**Table of effective hole mass, effective electron mass and band gap for crystals of three elements**

Below are calculated values of effective hole mass, effective electron mass and band gap for 7 crystals of three elements. All calculations used PBE in VASP. Structures: relaxed in advance with LDA, not with the method used for these values.

```
crystal   structure  hole mass (mₑ)  electron mass (mₑ)  band gap (eV)
Ga2AsP         P3m1           0.204                0.18           0.77
B2PN             Cm           0.471                0.43           1.07
ScInN2         Pmmn           0.565                0.71           1.81
YInN2          R-3m           0.625                0.20           1.90
InAsO4         Cmcm           1.642                0.29           1.88
Ta3SbO10       Pmm2           1.958                0.61           1.58
AlInO3          R3c           2.794                0.30           2.73
```

The effective hole mass is largest for AlInO3, at 2.794 mₑ, and smallest for Ga2AsP, at 0.204 mₑ. Most crystals with a larger band gap also show a larger effective hole mass. The tendency does not hold for YInN2 and Ta3SbO10. Although YInN2 has the larger band gap, 1.90 eV against 1.58 eV, its effective hole mass of 0.625 mₑ is smaller than the 1.958 mₑ of Ta3SbO10. Averaged over the 3 crystals that contain oxygen, the effective hole mass is 2.131 mₑ. Over the remaining crystals it is 0.466 mₑ.